## On the density of states near the Fermi level, volume per atom and formation energy of crystals of space group R-3m that contain tellurium

Using the unnamed code with r2SCAN, the density of states near the Fermi level, volume per atom and formation energy were computed for 8 crystals of space group R-3m that contain tellurium. The table below summarises the results.

| crystal | DOS within 0.2 eV of the Fermi level (states/eV per atom) | volume per atom (Å³) | formation energy (eV/atom) |
|---|---|---|---|
| Ni3Sn2Te2 | 0.6 | 19.327 | -0.0439 |
| Sb3Te2 | 0.5 | 32.380 | -0.0378 |
| Ga2TeS | 0.4 | 21.433 | -0.2675 |
| AlAuTe2 | 0.4 | 24.213 | -0.1738 |
| Cd2TeSe | 0.2 | 25.520 | -0.5072 |
| AlInTe2 | 0.2 | 28.701 | -0.3506 |
| SnSb2Te2S2 | 0.1 | 27.163 | -0.0742 |
| Cd4TeS3 | 0.1 | 22.122 | -0.6203 |

The highest formation energy in the table was that of Sb3Te2 (-0.0378 eV/atom), and the lowest was that of Cd4TeS3 (-0.6203 eV/atom). The table showed a tendency for the formation energy to be higher in crystals where the density of states near the Fermi level was higher. Compared with SnSb2Te2S2, Ga2TeS had a higher density of states near the Fermi level, 0.4 states/eV per atom against 0.1 states/eV per atom, and yet a lower formation energy, -0.2675 eV/atom against -0.0742 eV/atom, contrary to the tendency.